For 12 crystals that contain selenium, the mean nearest-neighbour distance, density and formation energy listed here were obtained from calculations with SevenNet-0, carried out in SevenNet.

```
crystal    structure  mean nearest-neighbour distance (Å)  density (g/cm³)  formation energy (eV/atom)
LaAlSe3          R3c                                 2.46             4.21                     −1.2869
ZrHfSe4        P-4m2                                 2.75             6.85                     −1.1641
K5NaSe3        P-62m                                 3.11             2.27                     −0.9844
Sb2SeO2       I4/mmm                                 2.45             6.81                     −0.8883
LiSbSeO          R3m                                 2.50             5.33                     −0.8398
MgSnPbSe3       P3m1                                 2.92             6.18                     −0.7160
Cd2SeS          Ima2                                 2.60             4.96                     −0.6308
Cd3Se2S         P3m1                                 2.63             5.08                     −0.6291
Be2TeSe        P-4m2                                 2.32             4.64                     −0.5782
KNi2Se2       I4/mmm                                 2.58             5.00                     −0.5412
Ta2Se5          Pmm2                                 2.49             6.73                     −0.4422
Ge4TeSeS2       Pmmm                                 2.81             5.08                     −0.1017
```

The values of formation energy lie between −1.2869 eV/atom, found for LaAlSe3, and −0.1017 eV/atom, found for Ge4TeSeS2. For the crystals listed, knowledge of the density gives little indication of the formation energy. A mean formation energy of −0.4539 eV/atom is found for the 3 crystals that contain sulfur, and one of −0.8268 eV/atom for all other crystals in the table.